**Formation energy, band gap, mean nearest-neighbour distance and lattice parameter b in crystals of space group Pm that contain nitrogen**

For 9 crystals of space group Pm that contain nitrogen, the formation energy, band gap, mean nearest-neighbour distance and lattice parameter b given below were calculated with PBE, using Quantum ESPRESSO.

```
crystal      formation energy (eV/atom)  band gap (eV)  mean nearest-neighbour distance (Å)  b (Å)
Hf2Ti3Mo3N8                       −1.16            0.0                                2.112  3.048
GaInAsN                            0.00            0.0                                2.180  3.706
Ti2V2CN                           −0.88            0.0                                2.030  2.974
Ti2Nb2CN                          −0.89            0.0                                2.121  3.095
Ti2Ta2CN                          −0.90            0.0                                2.120  3.073
AlIn2AsN4                         −0.04            0.3                                1.961  3.328
Ga3InN4                           −0.28            0.8                                1.985  3.299
Si2GeSn3N8                        −0.11            1.3                                1.845  3.203
AlGaB2N4                          −0.67            3.9                                1.653  2.885
```

- Crystals with a larger mean nearest-neighbour distance generally have a smaller band gap.
- Contrary to this tendency, the band gap of Ga3InN4 (0.8 eV) is larger than that of AlIn2AsN4 (0.3 eV), even though the mean nearest-neighbour distance of Ga3InN4 (1.985 Å) is larger than that of AlIn2AsN4 (1.961 Å).
- In the series Ti2V2CN 2.030 Å, Ti2Nb2CN 2.121 Å, Ti2Ta2CN 2.120 Å, in which one element is replaced by the next member of its group, the mean nearest-neighbour distance does not change monotonically.
- The largest and smallest values of the mean nearest-neighbour distance are those of GaInAsN (2.180 Å) and AlGaB2N4 (1.653 Å).